The following data cover 10 crystals of two elements. For each, the table gives the longitudinal speed of sound, Debye temperature and volume per atom, calculated with PBE in VASP.

| crystal | longitudinal speed of sound (km/s) | elastic Debye temperature (K) | volume per atom (Å³) |
|---|---|---|---|
| TiB2 (P6/mmm) | 11.5 | 1204.7 | 8.568 |
| CoTc3 (Cu3Au type) | 6.6 | 502.2 | 13.379 |
| Hf8O13 (R-3) | 5.1 | 369.1 | 14.148 |
| Cu3Pd (Cu3Au type) | 4.7 | 320.4 | 12.884 |
| Pd3Ge (Cu3Au type) | 4.6 | 300.8 | 15.188 |
| TaNb (P4/mmm) | 4.4 | 244.1 | 18.517 |
| ZnTe (P6_222) | 3.7 | 229.1 | 26.630 |
| Na3Sb (P6_3/mmc) | 3.7 | 227.3 | 29.747 |
| Ag3Sn (Cu3Au type) | 3.4 | 183.8 | 19.401 |
| HgTe (wurtzite) | 2.6 | 132.0 | 36.921 |

As a rule, crystals with a larger volume per atom have a lower Debye temperature, though the tendency is not strict. Compare CoTc3 with Cu3Pd: the volume per atom of CoTc3 is larger (13.379 Å³ against 12.884 Å³), while its Debye temperature is higher (502.2 K against 320.4 K). This runs against the tendency. The largest volume per atom in the table belongs to HgTe (36.921 Å³). The smallest volume per atom belongs to TiB2 (8.568 Å³).